Comparing crystals of space group Pmm2 by Poisson's ratio, mean nearest-neighbour distance, longitudinal speed of sound and maximum zone-centre phonon frequency without LO shift

This page gives calculated Poisson's ratio, mean nearest-neighbour distance, longitudinal speed of sound and maximum zone-centre phonon frequency without LO shift for 13 crystals of space group Pmm2. The calculations were done in LAMMPS 22 Jul 2025 at the EAM level.

| crystal | Poisson's ratio | mean nearest-neighbour distance (Å) | longitudinal speed of sound (km/s) | max. phonon at Γ, no LO shift (cm⁻¹) |
|---|---|---|---|---|
| CoNi2Cu | 0.3043 | 2.488 | 5.5 | 310.6 |
| Co3Ni3Cu2 | 0.3083 | 2.490 | 5.4 | 313.5 |
| Fe3Co2Ni7 | 0.3190 | 2.502 | 5.3 | 310.8 |
| CoCu3 | 0.3270 | 2.526 | 4.8 | 277.0 |
| Fe3Co4Ni5 | 0.3299 | 2.505 | 5.3 | 310.4 |
| Co6CuPd | 0.3499 | 2.504 | 5.1 | 305.0 |
| Co2Ni3Pd2Pt | 0.3570 | 2.547 | 4.7 | 270.3 |
| Fe4Ni2PdPt | 0.3613 | 2.557 | 4.4 | 266.4 |
| FeNi2Pt | 0.3645 | 2.499 | 4.4 | 297.2 |
| Fe3CoNi5Pt3 | 0.3662 | 2.539 | 4.5 | 278.6 |
| Ti7CoCu8 | 0.3669 | 2.592 | 4.8 | 302.8 |
| Fe2NiPd | 0.3675 | 2.559 | 4.7 | 253.0 |
| Cu4Ag3Pt | 0.3687 | 2.670 | 3.9 | 217.7 |

There is a rough trend that the mean nearest-neighbour distance is larger where the Poisson's ratio is higher. The trend breaks for FeNi2Pt and CoCu3. FeNi2Pt has a Poisson's ratio of 0.3645 and CoCu3 one of 0.3270, yet the mean nearest-neighbour distance is 2.499 Å for FeNi2Pt and 2.526 Å for CoCu3, so smaller for FeNi2Pt. The largest mean nearest-neighbour distance in the table belongs to Cu4Ag3Pt (2.670 Å), the smallest mean nearest-neighbour distance to CoNi2Cu (2.488 Å).